Computed volume per atom, maximum atomic spin moment and density for crystals of space group C2/m

I ran PBE calculations in GPAW for 6 crystals of space group C2/m, and the table below gives the volume per atom, maximum atomic spin moment and density that came out of them. I included the mean atomic mass, though it comes from the formula alone and not from the calculations.

| crystal | volume per atom (Å³) | max. spin moment of an atom (μB) | density (g/cm³) | mean atomic mass (u) |
|---|---|---|---|---|
| MnH4Cl2O2 | 14.2 | 4.39 | 2.102 | 18 |
| Cu2P2O7 | 11.8 | 0.63 | 3.855 | 27 |
| Ti2VWO8 | 10.9 | 1.76 | 5.814 | 38 |
| AlCo | 12.2 | 0.56 | 5.870 | 43 |
| MnNi2Pt | 12.9 | 3.30 | 11.804 | 92 |
| FeCo2Te4 | 19.8 | 1.19 | 8.213 | 98 |

The mean atomic mass follows the density fairly well, in the sense that crystals whose density is higher mostly have a higher mean atomic mass too. Not every pair fits, though. MnNi2Pt has a density of 11.804 g/cm³ and FeCo2Te4 one of 8.213 g/cm³, so MnNi2Pt is the one with the higher density, and still its mean atomic mass of 92 u is lower than the 98 u of FeCo2Te4. You might expect FeCo2Te4 to be denser than MnNi2Pt, given its heavier atoms. It is less dense because those atoms take up more room, 19.8 Å³ per atom against 12.9 Å³. As density is the mean atomic mass divided by the volume per atom, the volume difference outweighs the mass difference. Among the crystals that contain oxygen, of which there are 3, the mean density comes to 3.924 g/cm³. The other crystals have a mean of 8.629 g/cm³.